Comparing crystals of four elements by net spin moments per atom

For 10 crystals of four elements, the table gives the net spin moments per atom as calculated with r2SCAN. The calculations were run in VASP 6.6.1. Before these calculations, the structures had been relaxed with a different method, PBE+U. The mean atomic mass in the table is not a result of the calculations. It follows directly from the chemical formula.

| crystal | structure | net moment per atom (μB) | mean atomic mass (u) |
|---|---|---|---|
| FeCuW2O8 | C2/c | 0.42 | 51 |
| Ba3NaVO6 | R-3c | 0.00 | 53 |
| Cs2RbV2F9 | P6_3/mmc | 0.29 | 45 |
| K4MgMn3F12 | Im-3m | 0.25 | 29 |
| Ta2CoPb3O9 | Cmm2 | 0.20 | 79 |
| Li5CrSi2O8 | C2 | 0.19 | 17 |
| CsK2CoF5 | P4/mbm | 0.33 | 41 |
| K2FeTe2O6 | C2/m | 0.00 | 44 |
| NaNbV2O8 | Pmmn | 0.00 | 29 |
| Sr4Mn6IO18 | I23 | 0.45 | 38 |

The 3 crystals that contain vanadium have a mean net spin moment per atom of 0.10 μB, against 0.26 μB for the rest. The values in the table do not show any clear tendency linking the net spin moment per atom with the mean atomic mass.